# Band gap and formation energy calculated for crystals that contain beryllium

The table contains 15 crystals that contain beryllium together with their band gap and formation energy, which were calculated with PBE in GPAW 26.7.0.

| crystal | band gap (eV) | formation energy (eV/atom) |
|---|---|---|
| Be2Sn (antifluorite) | 0.000 | 0.536 |
| BeAu4S6 (R-3m) | 0.000 | -0.049 |
| VBe12 (I4/mmm) | 0.000 | -0.102 |
| BeGeAsP (Pm) | 0.000 | -0.170 |
| BeGaPt2 (Heusler) | 0.000 | -0.523 |
| MgBeSe4 (P2_1/c) | 1.308 | -0.534 |
| BeAl2Ni3 (Cmmm) | 0.000 | -0.547 |
| Be2TeSe (Cm) | 2.156 | -0.558 |
| La2Be3P4 (P-6m2) | 0.000 | -0.691 |
| ZnBeSe2 (P3m1) | 2.123 | -0.705 |
| BaBeS4 (P2_1/c) | 0.789 | -0.726 |
| ZrBeSi (P6_3/mmc) | 0.000 | -0.759 |
| YBe2N2Cl (P-6m2) | 1.098 | -0.948 |
| Be3NF3 (Pm-3m) | 6.511 | -2.015 |
| BeO (wurtzite) | 7.281 | -2.697 |

I found that a higher formation energy usually went together with a smaller band gap. An exception to this was MgBeSe4: its formation energy (-0.534 eV/atom) was higher than that of ZrBeSi (-0.759 eV/atom), but its band gap (1.308 eV) was larger than that of ZrBeSi (0.000 eV). Be2Sn had the highest formation energy of all the crystals, 0.536 eV/atom, whereas the formation energy of BeO was the lowest, -2.697 eV/atom.